## Band gaps of crystals that contain sulfur

The table lists band gaps for 15 crystals that contain sulfur, calculated with HSE06 in VASP 6.6.1. Geometry relaxation was done separately, with PBEsol. The mean atomic mass is not a calculated result. It follows from the formula.

```
crystal	structure	mean atomic mass (u)	band gap (eV)
Sn3Te2S2	P-1	96.5	0.00
GeSb2S4	I-4m2	63.5	0.00
Hg4SeS3	Cm	122.2	0.32
GeSnSeS	R3m	75.6	0.36
Nb2S5	C2/m	49.4	0.37
Zn4SnSe2S3	R3m	63.4	0.65
PdPtSe2S2	P-1	87.3	1.29
BiSbS3	C2	85.4	1.38
GaCuS2	P6_3/mmc	49.3	1.47
AlInS2	Pmn2_1	51.5	2.48
Cd4SiS6	Cc	60.9	2.69
Zn2SeS	P-4m2	60.4	2.83
MgZn4Se2S3	R3m	54.0	2.89
Na3SbS4	I-43m	39.9	3.01
Al2CdS4	spinel	42.1	3.54
```

Mean band gap: 0.34 eV for the 3 crystals that contain tin, 1.86 eV for the rest. Crystals with a higher mean atomic mass mostly have a smaller band gap. Cd4SiS6 and Nb2S5 depart from this. The mean atomic mass of Cd4SiS6 is higher (60.9 u against 49.4 u), but its band gap is larger (2.69 eV against 0.37 eV).